**Comparing band gap and volume per atom across crystals of space group Imm2 that contain oxygen**

For 16 crystals of space group Imm2 that contain oxygen, we worked out the band gap and volume per atom. The method was r2SCAN, and the program was the unnamed code. The table shows the values. The mean atomic mass is not a calculated result. It follows from the formula. Calculations of this kind do not tell us if each crystal can be made. Some of these crystals are only known on paper.

```
crystal       mean atomic mass (u)  band gap (eV)  volume per atom (Å³)
MgZnAl2Ga2O8                  29.4           4.31                  9.88
Mg2Zn2CdO5                    37.2           1.33                 12.61
Ge2N2O                        37.9           3.23                 13.78
KYNiO3                        39.1           0.73                 12.91
KYCuO3                        39.9           0.00                 13.35
MgZn4S4O                      43.0           2.17                 18.02
Mg2CdWO6                      44.1           2.17                 14.90
HfTiNbO6                      46.1           0.00                 10.12
TiTa2CrO8                     49.1           0.26                 11.08
BaTi2PbO6                     53.6           2.67                 12.83
Al2W2S7O                      55.2           0.00                 18.64
Hf2GeSnO8                     56.4           2.72                 11.65
Sr2CdWO6                      56.7           3.40                 13.95
Nb2SiO                        57.5           0.00                 13.85
CsRbO2                        62.6           2.17                 24.31
BaSrHf2O6                     67.8           4.49                 14.15
```

For mean atomic mass, Mg2Zn2CdO5 and Ge2N2O are almost equal (37.2 u and 37.9 u). For band gap, they are clearly apart (1.33 eV and 3.23 eV). The mean atomic mass does not tell us much about the band gap in this table. There is no clear pattern.